Density of states near the Fermi level and change in volume per atom of phosphorus-doped crystals that contain sulfur, calculated values

For this sheet I ran PBE+D3(BJ) calculations in VASP on 17 phosphorus-doped crystals that contain sulfur. The table gives the resulting density of states near the Fermi level and change in volume per atom.

```
crystal      crystal structure                                                               defect  DOS within 0.4 eV of the Fermi level (states/eV per atom)  change in volume (%)
PtSeS                     P3m1                                            P-doped, cell of 27 atoms                                                      0.204                -0.745
NbSn2S6                  P-3m1                                            P-doped, cell of 36 atoms                                                      0.214                -0.230
Hf4Te3Se3S2               P3m1                                            P-doped, cell of 36 atoms                                                      0.219                -0.841
TiS2                 CdI2 type  P-doped, +1.5% biaxial strain in the (0001) plane, cell of 27 atoms                                                      0.226                -1.101
HfPtSe3S                  P3m1                                            P-doped, cell of 24 atoms                                                      0.230                -2.051
Pt3Se5S                   P3m1                                            P-doped, cell of 36 atoms                                                      0.233                -0.330
Ta2CS2                    R-3m                                            P-doped, cell of 35 atoms                                                      0.246                -0.468
VMo3Te2S6                 P3m1                                            P-doped, cell of 36 atoms                                                      0.268                -0.439
TiSeS                    P-3m1                                            P-doped, cell of 24 atoms                                                      0.286                -1.127
TaMo3S8                   Pmm2                                            P-doped, cell of 24 atoms                                                      0.297                -0.412
Pt4Te3Se3S2               P3m1                                            P-doped, cell of 36 atoms                                                      0.298                -1.372
Re2SeS3                     Pm                                            P-doped, cell of 24 atoms                                                      0.301                -1.216
Hf3Ta2Se4S6               P3m1                                            P-doped, cell of 45 atoms                                                      0.339                -0.928
NbMoSeS3                  P3m1                                            P-doped, cell of 24 atoms                                                      0.388                -0.011
HfWTe2S2                 P-6m2                                            P-doped, cell of 24 atoms                                                      0.404                -1.288
VWS4                     P-6m2                                            P-doped, cell of 24 atoms                                                      0.408                -0.878
VSeS                    P6_3mc                                            P-doped, cell of 24 atoms                                                      0.645                -0.624
```

The density of states near the Fermi level ranges from 0.204 states/eV per atom for P-doped PtSeS up to 0.645 states/eV per atom for P-doped VSeS. In this table I find no clear relation between the density of states near the Fermi level and the change in volume per atom. Although P-doped HfPtSe3S and P-doped Pt3Se5S have nearly equal densities of states near the Fermi level, 0.230 states/eV per atom and 0.233 states/eV per atom, their changes in volume per atom of -2.051 % and -0.330 % are clearly different.